For this table we took 9 crystals of three elements and ran mBJ calculations in VASP 6.6.1 to get their band gap and effective hole mass. The geometries came from an earlier relaxation with PBEsol.

\begin{tabular}{lrr}
\hline
crystal & band gap (eV) & hole mass (mₑ) \\
\hline
Si3GeO8 (C2) & 7.1 & 3.5 \\
MgNiO2 (R-3m) & 4.9 & 2.0 \\
CsTlF2 (P4/mmm) & 4.4 & 0.9 \\
AlInO3 (R3c) & 4.3 & 3.1 \\
Mg6ZnS7 (R-3m) & 3.2 & 1.0 \\
Sn4SeS7 (R3m) & 1.7 & 1.1 \\
InAlSb2 (P-4m2) & 1.2 & 0.2 \\
Cd2SnS3 (P-3m1) & 0.8 & 0.6 \\
PbPTe3 (P2\_1/c) & 0.8 & 0.4 \\
\hline
\end{tabular}

There was a rough trend: a larger band gap tended to come with a larger effective hole mass. One exception was CsTlF2 against Sn4SeS7. CsTlF2 had the larger band gap (4.4 eV against 1.7 eV), yet its effective hole mass was smaller, 0.9 mₑ against 1.1 mₑ. Among the 3 crystals that contain oxygen, the average band gap was 5.4 eV, against 2.0 eV among all the others.